The density of states near the Fermi level and work function shown here for 10 films that contain ruthenium are calculated values. The unnamed code was used, with HSE06 as the method. All structures had been relaxed beforehand, with r2SCAN.

```
crystal          crystal structure    film  DOS within 0.2 eV of the Fermi level (states/eV per atom)  work function (eV)
Ti4AlRu5(101)               P4/mmm  11.9 Å                                                      0.229                 3.5
RuSn2(100)                  I4/mcm   6.4 Å                                                      0.197                 3.9
Zn3Ru(100)                  I4/mmm   7.4 Å                                                      0.417                 4.2
TiRu2Si(110)               Heusler  10.5 Å                                                      0.275                 4.2
V2Ru3Ge2(11-20)                R3m   6.2 Å                                                      0.246                 4.5
CaRu4Sn6(001)                I-42m  14.7 Å                                                      0.447                 4.6
Nb7Ru(100)                  I4/mmm   6.9 Å                                                      0.904                 4.6
TiAl5Ru6(010)                 Cmmm  19.0 Å                                                      0.534                 4.8
Ta5RuW4(110)                P4/mmm   6.8 Å                                                      0.799                 4.9
RuO3(11-20)                 P6_322   9.4 Å                                                      0.293                 7.0
```

In general, the density of states near the Fermi level is higher where the work function is larger. RuO3(11-20) and Nb7Ru(100) go against this. Although the work function of RuO3(11-20) (7.0 eV) is larger than that of Nb7Ru(100) (4.6 eV), a lower density of states near the Fermi level is obtained for RuO3(11-20): 0.293 states/eV per atom against 0.904 states/eV per atom. The largest work function in the table is found for RuO3(11-20) (7.0 eV), the smallest for Ti4AlRu5(101) (3.5 eV).